**Computed work function and density of states near the Fermi level, films with (111) faces**

The table lists the work function and density of states near the Fermi level of 9 films with (111) faces, calculated with r2SCAN in GPAW. All crystal structures had first been relaxed with PBEsol.

| crystal | crystal structure | film | work function (eV) | DOS within 0.2 eV of the Fermi level (states/eV per atom) |
|---|---|---|---|---|
| Mo(111) | bcc | 5.4 Å | 4.00 | 1.1 |
| Ir2Ru3(111) | – | 11 Å, Ir at the surface | 5.30 | 1.1 |
| SrBi3(111) | Cu3Au type | 14.4 Å | 3.62 | 0.6 |
| Al2Pt(111) | antifluorite | 13.6 Å | 4.23 | 0.4 |
| Ru(111) | – | 11 Å, Ru at the surface | 4.93 | 1.2 |
| Co(111) | fcc | 14.0 Å | 5.13 | 0.7 |
| Au(111) | fcc | 21.2 Å | 5.17 | 0.3 |
| In2Cu3(111) | – | 10 Å, In at the surface | 3.16 | 0.3 |
| CoSi2(111) | fluorite | 15.3 Å | 5.23 | 0.4 |

In this table, work function and density of states near the Fermi level show no clear relation. The work function of Ir2Ru3(111), 5.30 eV, is close to that of CoSi2(111), 5.23 eV. The density of states near the Fermi level is not: 1.1 states/eV per atom for Ir2Ru3(111), 0.4 states/eV per atom for CoSi2(111).